The table lists ionisation energy and electron affinity for 13 films with (11-20) faces, calculated with PBEsol in GPAW. Prior to these calculations, all structures were relaxed with PBE.

```
crystal           crystal structure             film  ionisation energy (eV)  electron affinity (eV)
NaYF4(11-20)                   R-3m            5.9 Å                   8.020                   2.137
MgBeO2(11-20)                  P3m1            6.1 Å                   5.666                   2.187
ZnCdHgSe3(11-20)               P3m1            8.6 Å                   5.644                   4.538
AlGa2P3(11-20)                 P3m1            7.8 Å                   5.545                   4.277
GaInAsP(11-20)                 P3m1            4.1 Å                   5.470                   3.594
B2PN(11-20)                     R3m            7.3 Å                   5.070                   4.927
SiC(11-20)                 wurtzite  9.3 Å, H-capped                   5.058                   2.352
InBP2(11-20)                    R3m            7.4 Å                   5.021                   4.469
GaInSbAs(11-20)                P3m1            6.6 Å                   4.975                   4.222
SrPbTe2(11-20)                 R-3m            9.4 Å                   4.657                   3.052
GaBSb2(11-20)                   R3m            8.1 Å                   4.568                   4.195
Si3Sn(11-20)                    R3m  8.1 Å, H-capped                   4.567                   3.408
CaGa2P2(11-20)             P6_3/mmc            7.7 Å                   3.700                   3.637
```

The largest value of ionisation energy is found for NaYF4(11-20), the smallest for CaGa2P2(11-20). The two values are 8.020 eV and 3.700 eV. No clear relation between ionisation energy and electron affinity is seen in this table. MgBeO2(11-20) and ZnCdHgSe3(11-20) have nearly the same ionisation energy (5.666 eV and 5.644 eV) but clearly different electron affinities (2.187 eV and 4.538 eV).